Results for films that contain lithium: surface energy, density of states near the Fermi level and work function

Using VASP, the surface energy, density of states near the Fermi level and work function of 10 films that contain lithium were calculated with PBE. The results are tabulated below.

| crystal | crystal structure | film | surface energy (J/m²) | DOS within 0.2 eV of the Fermi level (states/eV per atom) | work function (eV) |
|---|---|---|---|---|---|
| LiAg3Pd2H4(010) | Amm2 | 6.9 Å | 0.51 | 0.15 | 4.52 |
| LiAg2Ge(110) | Heusler | 6.8 Å | 0.70 | 0.35 | 4.18 |
| LiCoAs(100) | P4/nmm | 5.6 Å | 1.08 | 0.64 | 4.09 |
| LiAuSn(11-20) | P6_3/mmc | 4.7 Å | 0.59 | 0.61 | 4.07 |
| LiPt(11-20) | WC type | 4.1 Å | 1.53 | 0.89 | 4.06 |
| LiAl2Ni(110) | Heusler | 6.2 Å | 1.24 | 0.42 | 3.88 |
| Li9Al4(110) | P-1 | 13.0 Å | 0.95 | 0.41 | 3.68 |
| LiZrTa(10-10) | P6_3/mmc | 8.2 Å | 1.32 | 0.90 | 3.48 |
| Li3ZnSn(11-20) | R3m | 4.6 Å | 0.59 | 0.26 | 3.47 |
| LiSiGe(11-20) | R3m | 7.7 Å | 0.66 | 0.22 | 3.43 |

- In general, the density of states near the Fermi level is higher where the surface energy is higher.
- One exception is given by LiAg2Ge(110) and LiAuSn(11-20), with values of surface energy of 0.70 J/m² and 0.59 J/m² and values of density of states near the Fermi level of 0.35 states/eV per atom and 0.61 states/eV per atom. Here the crystal with the higher surface energy, LiAg2Ge(110), has the lower density of states near the Fermi level.
- The density of states near the Fermi level is highest for LiZrTa(10-10) and lowest for LiAg3Pd2H4(010), with values of 0.90 states/eV per atom and 0.15 states/eV per atom respectively.